This table gathers 13 crystals of space group Pm-3m and gives the Poisson's ratio, volume per atom and elastic constant C44 of each, as PBEsol predicts them in Quantum ESPRESSO 7.5.

```
crystal,Poisson's ratio,volume per atom (Å³),C44 (GPa)
Ba3PbO,0.2258,32.0,27.61
K3SeF,0.2400,25.9,12.26
Y3PbC,0.1989,22.9,57.56
Mg3GaC,0.2217,16.7,43.02
ScIn3N4,0.2554,12.2,128.56
GaIn3N4,0.2583,11.9,132.19
Hf3TaC4,0.2017,11.9,190.81
HfNb3CN3,0.2736,10.8,127.15
Cr3GaO,0.2868,10.8,87.72
SrB6,0.2047,10.4,71.82
Ti3TaC4,0.2131,10.2,189.37
HfTi3CN3,0.2132,10.0,171.91
HfTi3N4,0.2328,9.9,151.59
```

Where the volume per atom is larger, the elastic constant C44 tends to be lower. The trend does not hold for GaIn3N4 and SrB6. The volume per atom of GaIn3N4 (11.9 Å³) exceeds that of SrB6 (10.4 Å³), while the elastic constant C44 of GaIn3N4 (132.19 GPa) is higher than the 71.82 GPa of SrB6.